Computed band gaps, crystals that contain scandium

The band gaps shown here were calculated for 12 crystals that contain scandium with VASP 6.6.1 at the r2SCAN level. Structure relaxation had been done beforehand with PBEsol. Mean atomic masses are taken from the formulas, not from the calculations.

```
crystal    structure  mean atomic mass (u)  band gap (eV)
ScBO3           R-3c                  20.8           4.89
ScAl2InO6        R32                  31.0           4.18
ScGaB2N4         I-4                  24.0           2.79
Sc3AlB2N6         Cm                  22.3           1.53
ScAlIn2N4       P3m1                  44.7           1.35
YSc2InN4        P2/m                  43.7           1.19
Sc2GaN3        P-3m1                  33.6           1.18
Y2Sc2InN5       C2/m                  45.3           1.16
Sc3Al2N5      I4/mmm                  25.9           0.46
ScInSeS2        P2/m                  60.6           0.27
ScZr2N3         Immm                  44.9           0.00
ScTi2BiO6         R3                  44.6           0.00
```

Averaged over the 3 crystals that contain boron, the band gap is 3.07 eV. For the remaining crystals it is 1.09 eV. In general, the mean atomic mass decreases as the band gap increases, though not in every case. Compare ScAlIn2N4 and Sc3Al2N5. With 1.35 eV, the band gap of ScAlIn2N4 is larger than the 0.46 eV of Sc3Al2N5, yet its mean atomic mass, 44.7 u, is higher than 25.9 u. The tendency likewise fails for Y2Sc2InN5 and ScTi2BiO6. With 1.16 eV against 0.00 eV, Y2Sc2InN5 has the larger band gap, while its mean atomic mass (45.3 u) is higher than that of ScTi2BiO6 (44.6 u).